## Density and formation energy: calculated values for crystals of space group P2/m that contain selenium

The 19 crystals of space group P2/m that contain selenium in this table are compared by density and formation energy. The calculations used LDA and were run in SIESTA 5.4.2.

```
crystal     density (g/cm³)  formation energy (eV/atom)
Al4Se3S3                3.7                       −1.04
TaWSe4                  9.4                       −0.53
GeSnSe2S2               5.2                       −0.36
TiPtSe2S2               6.6                       −0.84
MnCr3Se4                6.6                       −0.16
Cd8Se5S3                6.9                       −0.55
HfPtSe4                 8.8                       −0.78
MgCdSn2Se4              6.0                       −0.68
Ge8Se5S3                5.3                       −0.30
NbPt3Se8                8.8                       −0.40
TaNbSe5                 5.8                       −0.37
TaPt3Se8                9.3                       −0.39
VMoSn2Se8               6.3                       −0.42
ScSbTeSe2               5.7                       −0.87
ZrPtSe2S2               6.8                       −0.95
BiSbTeSe2               7.1                       −0.26
WSnSe4                  7.5                       −0.28
CuWSe4                  7.8                       −0.09
Bi4Te3Se3               7.9                       −0.31
```

No crystal in the table exceeds the density of TaWSe4, which is 9.4 g/cm³, and none falls below that of Al4Se3S3, which is 3.7 g/cm³. Knowing the density of a crystal in this table does not allow a useful estimate of its formation energy. The 6 crystals that contain sulfur have a mean density of 5.8 g/cm³. For the others the mean is 7.5 g/cm³. With densities of 6.9 g/cm³ and 6.8 g/cm³, Cd8Se5S3 and ZrPtSe2S2 are almost equal in density. Their formation energies, −0.55 eV/atom and −0.95 eV/atom, are not.